The table lists 7 crystals of space group P3m1 with their band gaps, calculated with WC+SOC in GPAW 26.7.0. The crystal structures had been relaxed beforehand with PBE. The column of mean atomic mass was obtained from the formula alone.

```
crystal	mean atomic mass (u)	band gap (eV)
LiAgCl2	46	2.178
Al2AsP	40	1.525
LiCuCl2	35	1.272
LiAuCl2	69	0.859
Ga2AsP	61	0.555
Cd4SeS3	78	0.476
In2AsP	84	0.000
```

LiAgCl2 has the largest band gap (2.178 eV) and In2AsP the smallest band gap (0.000 eV). A higher mean atomic mass tends to go with a smaller band gap, though not in every case.

LiAgCl2 and LiCuCl2 run against this. LiAgCl2 has the higher mean atomic mass (46 u against 35 u), but its band gap, 2.178 eV, is larger than the 1.272 eV of LiCuCl2. Split by whether they contain chlorine, the crystals give mean band gaps of 1.436 eV (3 crystals) and 0.639 eV (the rest). The band gap is not monotonic down the group in LiCuCl2 1.272 eV, LiAgCl2 2.178 eV, LiAuCl2 0.859 eV.